In Elk, we ran AM05 calculations on 12 crystals that contain selenium. The table holds the resulting minimum direct gaps. For the structure relaxation, PBE was used, which is not the method behind the values shown here. The mean atomic mass follows from the formula of each crystal, so it is not a calculated result.

```
crystal   structure  mean atomic mass (u)  minimum direct gap (eV)
ZnSe       wurtzite                 72.18                      1.2
In2Se3         Imm2                 93.31                      0.3
PbSe      rock salt                143.09                      0.4
Zn2SeS         P3m1                 60.45                      1.3
Mg3ZnSe4      P-43m                 56.77                      2.1
ZnCd3Se4      P-43m                 89.81                      0.6
CuBiSeO      P4/nmm                 91.87                      0.3
MgPbSeS         R3m                 85.63                      2.1
ZrPbSeO2       P4mm                 81.88                      2.3
HgSe         P3_221                139.78                      1.1
Cd2TeSe       P-4m2                107.85                      0.4
ZrSe2      P4_2/nmc                 83.06                      0.5
```

Among the crystals in the table, 3 contain lead. Their mean minimum direct gap is 1.6 eV, compared with 0.9 eV for all others. On the whole, the mean atomic mass falls as the minimum direct gap rises: where the minimum direct gap is larger, the mean atomic mass is mostly lower. HgSe and CuBiSeO go against this tendency. The minimum direct gap is 1.1 eV for HgSe and 0.3 eV for CuBiSeO, so it is larger for HgSe, but the mean atomic mass of HgSe is higher: 139.78 u compared with 91.87 u.